Densities in crystals of space group Imm2

For 19 crystals of space group Imm2 I computed the densities using MACE-MPA-0+D3(BJ) as implemented in MACE 0.3.16. The values are collected below. The mean atomic mass is determined by the formula and is not a computed result.

| crystal | mean atomic mass (u) | density (g/cm³) |
|---|---|---|
| CdHg4Te5 | 155.3 | 7.30 |
| CdHg4Te4S | 145.7 | 7.31 |
| Ba5In4Te4S7 | 94.0 | 4.96 |
| Be3CdHgSe5 | 73.5 | 5.79 |
| Ga3SbP2 | 65.5 | 4.79 |
| ScSn2BiO6 | 58.7 | 6.37 |
| LuGaO3 | 58.5 | 8.70 |
| HfGeSn2O8 | 51.4 | 7.29 |
| AlGaInP3 | 50.7 | 3.83 |
| Ga2InN3 | 49.4 | 6.48 |
| NaLaZr2O6 | 44.0 | 5.36 |
| Si2GeSn3N8 | 42.6 | 6.46 |
| BaSc2TiO6 | 37.1 | 4.77 |
| MgZn2O3 | 33.8 | 4.67 |
| Mg2Zn2SiSnO8 | 32.4 | 5.01 |
| SrSc2TiO6 | 32.1 | 4.28 |
| CaSc2TiO6 | 27.4 | 3.72 |
| Al2BP3 | 26.3 | 2.57 |
| Mg2SiH2O5 | 15.9 | 2.25 |

In this set the density is lowest for Mg2SiH2O5 (2.25 g/cm³) and highest for LuGaO3 (8.70 g/cm³). There is a tendency for the mean atomic mass to be higher in crystals whose density is higher, but it does not hold for every pair.

An exception I find is Ga2InN3, whose density (6.48 g/cm³) is higher than that of Ba5In4Te4S7 (4.96 g/cm³) while its mean atomic mass (49.4 u) is lower than that of Ba5In4Te4S7 (94.0 u). Ba5In4Te4S7 has the heavier atoms of the two and is still less dense than Ga2InN3. The reason is that its atoms take up more room: 31.465 Å³ per atom against 12.657 Å³. I see the same kind of exception for Si2GeSn3N8 and Ga3SbP2. With 6.46 g/cm³, Si2GeSn3N8 has a higher density than Ga3SbP2 with 4.79 g/cm³, but its mean atomic mass of 42.6 u is lower than the 65.5 u of Ga3SbP2. Its heavier atoms would make Ga3SbP2 denser than Si2GeSn3N8, but the larger volume per atom of Ga3SbP2, 22.679 Å³ against 10.958 Å³, reverses this. CdHg4Te4S and HfGeSn2O8 have nearly the same density (7.31 g/cm³ and 7.29 g/cm³), but clearly different values of mean atomic mass: 145.7 u and 51.4 u. The density grows steadily along CaSc2TiO6 3.72 g/cm³, SrSc2TiO6 4.28 g/cm³, BaSc2TiO6 4.77 g/cm³.